Here are the band gap, formation energy and mean nearest-neighbour distance I calculated for 9 crystals of space group P4/mmm that contain bromine, using PBEsol as implemented in GPAW 26.7.0. The mean atomic mass is listed only for reference, since it follows from the formula rather than from the calculations.

| crystal | mean atomic mass (u) | band gap (eV) | formation energy (eV/atom) | mean nearest-neighbour distance (Å) |
|---|---|---|---|---|
| Cs4LiFeBr8 | 88 | 0.0 | -1.4163 | 2.7774 |
| Rb5PBr2 | 77 | 0.6 | -0.8886 | 3.3322 |
| CsRbBr2 | 95 | 4.1 | -1.8681 | 3.6135 |
| Cs2LiGaBr6 | 82 | 0.0 | -1.4586 | 2.7760 |
| Cs2GePbBr6 | 103 | 0.6 | -1.3267 | 3.0328 |
| Cs2HgGeBr6 | 102 | 0.0 | -1.2259 | 2.9516 |
| KSnI2Br | 98 | 0.0 | -1.1024 | 3.1991 |
| Mg2SnPBr3 | 63 | 0.0 | -0.9119 | 2.7882 |
| CsScBr2Cl | 75 | 0.0 | -1.8666 | 2.8197 |

The mean nearest-neighbour distance ranges from 2.7760 Å for Cs2LiGaBr6 up to 3.6135 Å for CsRbBr2. The mean nearest-neighbour distance follows the band gap fairly well, in the sense that crystals whose band gap is larger mostly have a larger mean nearest-neighbour distance too. Cs2GePbBr6 and KSnI2Br go against the trend. With a band gap of 0.6 eV, Cs2GePbBr6 lies above KSnI2Br at 0.0 eV, while its mean nearest-neighbour distance is smaller, at 3.0328 Å against 3.1991 Å.

Calculations like these leave open whether all of the crystals can be made, and some have so far only been described on paper.